# Calculated density of states near the Fermi level and mean nearest-neighbour distance for films with (110) faces

Quantum ESPRESSO calculations at the PBEsol level provide the density of states near the Fermi level and mean nearest-neighbour distance listed here for 20 films with (110) faces.

```
crystal        crystal structure                     film  DOS within 0.2 eV of the Fermi level (states/eV per atom)  mean nearest-neighbour distance (Å)
NbO(110)                   Pm-3m                    6.9 Å                                                        0.8                               1.9835
Ga3In2N5(110)                  –   8 Å, In at the surface                                                        0.1                               2.0828
TiTaC2(110)               P4/mmm                   10.9 Å                                                        0.3                               2.1194
CoSi2(110)              fluorite                    7.5 Å                                                        0.6                               2.2855
CoNi(110)                 P4/mmm                    3.5 Å                                                        1.6                               2.3464
TaNiSi(110)         half-Heusler                    9.9 Å                                                        0.4                               2.3743
LaO(110)               rock salt                    7.2 Å                                                        0.8                               2.4354
TiFe(110)                      –  12 Å, Fe at the surface                                                        0.7                               2.4701
TiFeRu2(110)                   –   9 Å, Fe at the surface                                                        0.8                               2.5136
Ni3Sn4(110)                 C2/m                    7.6 Å                                                        0.7                               2.5192
FeCoPt2(110)                   –   8 Å, Co at the surface                                                        1.1                               2.5395
Ru(110)                      fcc                    6.7 Å                                                        1.2                               2.5411
Ta2NbRu3(110)             P4/mmm                    4.3 Å                                                        1.2                               2.5696
Rh(110)                      fcc                    6.7 Å                                                        1.8                               2.5760
ReTe2(110)                  Pa-3                    6.9 Å                                                        1.1                               2.5927
AlPt(110)              CsCl type                   13.0 Å                                                        0.4                               2.5986
FePt(110)                 P4/mmm                    7.6 Å                                                        1.1                               2.6147
PdPt3Mo2(110)               Pmm2                    9.0 Å                                                        0.7                               2.6276
YMgAu2(110)                    –    9 Å, Y at the surface                                                        0.6                               2.8397
LaSe(110)              rock salt                   12.8 Å                                                        0.5                               2.9593
```

No clear relation between mean nearest-neighbour distance and density of states near the Fermi level can be seen in this table. A similar mean nearest-neighbour distance does not imply a similar density of states near the Fermi level: CoNi(110) and TaNiSi(110) have 2.3464 Å and 2.3743 Å, but 1.6 states/eV per atom and 0.4 states/eV per atom.